The following table gives the calculated maximum atomic spin moment and band gap of 8 crystals that contain cadmium. The calculations were carried out with HSEsol in VASP. The structures used here had previously been relaxed with PBE. No calculation enters the mean atomic mass, which is fixed by the formula of each crystal.

<table>
<tr><th>crystal</th><th>max. spin moment of an atom (μB)</th><th>band gap (eV)</th><th>mean atomic mass (u)</th></tr>
<tr><td>MnCd4Te5 (Imm2)</td><td>4.47</td><td>1.3</td><td>114.26</td></tr>
<tr><td>MnZnCd2Te4 (Cm)</td><td>4.50</td><td>1.4</td><td>106.94</td></tr>
<tr><td>MnCdTe2 (P-3m1)</td><td>4.47</td><td>0.0</td><td>105.64</td></tr>
<tr><td>Ba2CdOsO6 (Fm-3m)</td><td>1.46</td><td>0.0</td><td>67.33</td></tr>
<tr><td>MnZnCd2S4 (Cm)</td><td>4.48</td><td>2.0</td><td>59.17</td></tr>
<tr><td>Cr2CdS4 (spinel)</td><td>3.14</td><td>1.8</td><td>49.23</td></tr>
<tr><td>Mn2CdO4 (Fddd)</td><td>3.76</td><td>2.8</td><td>40.90</td></tr>
<tr><td>CdNiSi2O6 (C2/c)</td><td>1.75</td><td>4.1</td><td>32.33</td></tr>
</table>

Crystals with a higher mean atomic mass tend to have a smaller band gap. The tendency does not hold for MnZnCd2Te4 and Ba2CdOsO6. Here MnZnCd2Te4 has the higher mean atomic mass (106.94 u, against 67.33 u for Ba2CdOsO6), but its band gap, 1.4 eV, is larger than the 0.0 eV found for Ba2CdOsO6. The mean band gap is 0.9 eV among the 3 crystals that contain tellurium and 2.1 eV among the remaining ones.